Crystals that contain iron compared by Debye temperature, Poisson's ratio, longitudinal speed of sound and maximum zone-centre phonon frequency without LO shift

Using UPET with PET-OMat-S, Debye temperature, Poisson's ratio, longitudinal speed of sound and maximum zone-centre phonon frequency without LO shift were calculated for 11 crystals that contain iron. The table gives the results.

```
crystal,structure,elastic Debye temperature (K),Poisson's ratio,longitudinal speed of sound (km/s),"max. phonon at Γ, no LO shift (cm⁻¹)"
Sr2CrFeSe6,Fm-3m,99.1,0.4601,3.103,216
RbFeTe2,C2/c,108.5,0.3126,2.055,242
Fe3Au,Cu3Au type,262.4,0.3615,3.990,249
MnFePd6,Fm-3m,326.9,0.3248,4.730,237
Fe2CoNi,Imm2,338.1,0.3657,4.906,297
FeCoPd2,Cmmm,380.5,0.2579,4.801,253
GaFe6Si,R-3m,423.9,0.3263,5.625,338
Mn2Fe3,Fmmm,451.4,0.3181,5.867,295
CaYFe2O5,P4/mmm,452.5,0.3301,6.262,585
FeCoNi2,Cmmm,467.6,0.2921,5.781,295
CaFe2PbO6,P4/mmm,500.6,0.2585,6.018,543
```

A higher maximum zone-centre phonon frequency without LO shift tends to come with a higher longitudinal speed of sound in this set. GaFe6Si and Mn2Fe3 go against this: GaFe6Si has the higher maximum zone-centre phonon frequency without LO shift (338 cm⁻¹ against 295 cm⁻¹), yet its longitudinal speed of sound is lower, 5.625 km/s against 5.867 km/s. Between Sr2CrFeSe6 (216 cm⁻¹) and CaYFe2O5 (585 cm⁻¹) lies the whole spread of maximum zone-centre phonon frequency without LO shift in this table.